Below are mean nearest-neighbour distance and density of states near the Fermi level for 9 crystals of three elements. All numbers come from our own PBEsol calculations in Quantum ESPRESSO.

```
crystal   structure  mean nearest-neighbour distance (Å)  DOS within 0.2 eV of the Fermi level (states/eV per atom)
SiGe3Pb2       P3m1                                 2.51                                                      0.134
MgHf3N4       Pm-3m                                 2.23                                                      0.148
CdNiSn2       P-3m1                                 2.64                                                      0.407
HfNbN2       P4/mmm                                 2.22                                                      0.424
TiOsSb         P31m                                 2.54                                                      0.575
ScPb3B3         R3m                                 2.06                                                      0.617
ScTaAl2      Pmn2_1                                 2.63                                                      0.628
Sc6RhTe2      P-62m                                 2.84                                                      1.115
MnFeNi2       I-4m2                                 2.43                                                      1.510
```

We find no clear link between the mean nearest-neighbour distance and the density of states near the Fermi level for these crystals. MnFeNi2 has the highest density of states near the Fermi level in the table, at 1.510 states/eV per atom, and SiGe3Pb2 the lowest, at 0.134 states/eV per atom.